### Results for crystals that contain oxygen, band gap and mean nearest-neighbour distance

Below are the band gap and mean nearest-neighbour distance for 15 crystals that contain oxygen, calculated with BLYP+D3(BJ) as implemented in SIESTA. The mean atomic mass does not depend on the calculations at all, as it is fixed by the formula.

<table>
<tr><th>crystal</th><th>band gap (eV)</th><th>mean nearest-neighbour distance (Å)</th><th>mean atomic mass (u)</th></tr>
<tr><td>CdO (wurtzite)</td><td>0.00</td><td>2.22</td><td>64</td></tr>
<tr><td>Sr6SiGeO2 (Imm2)</td><td>0.22</td><td>2.65</td><td>66</td></tr>
<tr><td>GaInCu2O4 (P-6m2)</td><td>0.33</td><td>1.93</td><td>47</td></tr>
<tr><td>SrSnO3 (cubic perovskite)</td><td>0.55</td><td>2.23</td><td>51</td></tr>
<tr><td>In2O3 (R-3)</td><td>0.84</td><td>2.15</td><td>56</td></tr>
<tr><td>ZnO (wurtzite)</td><td>1.08</td><td>1.99</td><td>41</td></tr>
<tr><td>LiO (P6_3/mmc)</td><td>1.87</td><td>1.81</td><td>11</td></tr>
<tr><td>NaNO2 (Imm2)</td><td>2.31</td><td>1.58</td><td>17</td></tr>
<tr><td>CdSiO3 (R-3c)</td><td>2.50</td><td>1.92</td><td>38</td></tr>
<tr><td>MgGeO3 (R-3)</td><td>3.35</td><td>1.92</td><td>29</td></tr>
<tr><td>ZnSiO3 (R3c)</td><td>3.77</td><td>1.84</td><td>28</td></tr>
<tr><td>SiO2 (P6_222)</td><td>5.60</td><td>1.63</td><td>20</td></tr>
<tr><td>SiO2 (I4_1/amd)</td><td>5.87</td><td>1.78</td><td>20</td></tr>
<tr><td>SiO2 (C2)</td><td>6.05</td><td>1.64</td><td>20</td></tr>
<tr><td>Al2O3 (R-3c)</td><td>6.19</td><td>1.86</td><td>20</td></tr>
</table>

- Al2O3 has the largest band gap in the table at 6.19 eV, while CdO has the smallest at 0.00 eV.
- There is a general tendency for the mean nearest-neighbour distance to be smaller where the band gap is larger, with some exceptions.
- The trend breaks for Al2O3 relative to NaNO2, where a larger band gap (6.19 eV rather than 2.31 eV) comes with a mean nearest-neighbour distance that is larger, namely 1.86 Å rather than 1.58 Å.